Crystals of space group P3m1: minimum direct gaps

The 8 crystals of space group P3m1 in the table below were treated with r2SCAN0 in VASP 6.6.1, and their calculated minimum direct gaps are listed. The geometries were taken from earlier relaxations performed with r2SCAN. Mean atomic masses were computed from the chemical formulae and do not depend on the calculations.

```
crystal     minimum direct gap (eV)  mean atomic mass (u)
MgHg2O3                        0.96                    79
Al6Sb2AsP3                     2.24                    48
AlIn2N3                        2.34                    50
MgZn2O3                        4.00                    34
Ga5InP6                        2.92                    54
AlGa2P3                        3.79                    43
Ga5InN6                        2.80                    46
MgCd2O3                        2.53                    50
```

A larger minimum direct gap is, on the whole, accompanied by a lower mean atomic mass. This tendency is not without exceptions. Ga5InP6 has a larger minimum direct gap than Al6Sb2AsP3 (2.92 eV against 2.24 eV), yet its mean atomic mass is higher (54 u against 48 u). The series MgZn2O3 4.00 eV, MgCd2O3 2.53 eV, MgHg2O3 0.96 eV differs only in one element, taken successively down a group, and the minimum direct gap falls monotonically along it.